Each of the 7 point defects in crystals that contain titanium below appears with its density of states near the Fermi level and change in volume per atom, computed with r2SCAN in VASP.

| crystal | crystal structure | defect | DOS within 0.4 eV of the Fermi level (states/eV per atom) | change in volume (%) |
|---|---|---|---|---|
| LaTi3Si4 | Pm | 12.5% Sb | 0.565 | 2.52 |
| TiMoN | I4_1md | 25% Bi | 0.604 | 14.18 |
| Ti2CN | Cmmm | 12.5% Sn | 0.303 | 4.14 |
| TiAl3 | C2/m | Sc-doped, cell of 24 atoms | 0.550 | 1.76 |
| Zr2TiN3 | P2/m | 25% Nb | 0.392 | -2.12 |
| Ti | P6/mmm | 5.56% Sc | 1.017 | 1.66 |
| Ti2C | Fd-3m | 12.5% B | 0.531 | 1.04 |

The change in volume per atom and the density of states near the Fermi level show no clear relation in this table. Among these crystals, the highest density of states near the Fermi level belongs to Ti with 5.56% Sc, at 1.017 states/eV per atom, and the lowest to Ti2CN with 12.5% Sn, at 0.303 states/eV per atom.